**Computed surface energy, band gap, work function and density of states near the Fermi level of films with (110) faces that contain tellurium**

For 6 films with (110) faces that contain tellurium, the table gives the surface energy, band gap, work function and density of states near the Fermi level that VASP 6.6.1 yields at the r2SCAN level.

```
crystal         crystal structure    film  surface energy (J/m²)  band gap (eV)  work function (eV)  DOS within 0.2 eV of the Fermi level (states/eV per atom)
WSnTe4(110)                  Imma   8.4 Å                   0.12          0.000               5.091                                                        0.5
GaSnTe2(110)               P4/mmm   9.1 Å                   0.19          0.000               4.744                                                        0.4
Ag4TeSe5(110)                I4/m   6.2 Å                   0.45          0.000               5.341                                                        0.6
ReMoTe2S2(110)               Imm2  15.0 Å                   0.46          0.000               4.677                                                        0.3
Zr5Te4(110)                  I4/m   7.6 Å                   0.48          0.000               3.629                                                        0.4
La2BiTe(110)             I4_1/amd   9.2 Å                   0.86          0.000               3.063                                                        0.6
```

A higher surface energy tends to go with a smaller work function in this set. An exception is Ag4TeSe5(110), whose surface energy of 0.45 J/m² is higher than that of WSnTe4(110) (0.12 J/m²), while its work function, 5.341 eV, is larger than that of WSnTe4(110), 5.091 eV. The surface energy reaches its maximum for La2BiTe(110) (0.86 J/m²) and its minimum for WSnTe4(110) (0.12 J/m²).